# Table of volume per atom and lattice thermal conductivity at 300 K for crystals of space group I-4m2

Using UPET 0.3.1 and PET-MAD-S 1.6+D3(BJ), we calculated the volume per atom and lattice thermal conductivity at 300 K for 14 crystals of space group I-4m2, and the table shows the results.

```
crystal	volume per atom (Å³)	lattice thermal conductivity at 300 K (W/(m K))
B3AsN2	7.957	58.52
Ga3In2P5	21.998	43.11
Al3Sb2P	25.850	29.72
Cd3Te2S	31.106	3.12
Mg3Te2S	29.065	10.74
ZrHfSi2O8	10.796	18.31
Ga3In2N5	12.831	78.88
Cd3Te2Se	32.427	3.63
AlB2Sb3	21.228	57.71
Be8Se5S3	15.856	61.08
Ga3In2As5	24.610	17.35
AlIn2Sb3	32.508	10.96
Ga3In2Sb5	30.769	12.47
AlGa2Sb3	28.640	37.49
```

Here lattice thermal conductivity at 300 K and volume per atom pull in opposite directions. Where the lattice thermal conductivity at 300 K is higher, the volume per atom is usually smaller. Ga3In2P5 and ZrHfSi2O8 go against this trend. Ga3In2P5 has the higher lattice thermal conductivity at 300 K (43.11 W/(m K) against 18.31 W/(m K)), yet its volume per atom is larger, at 21.998 Å³ against 10.796 Å³.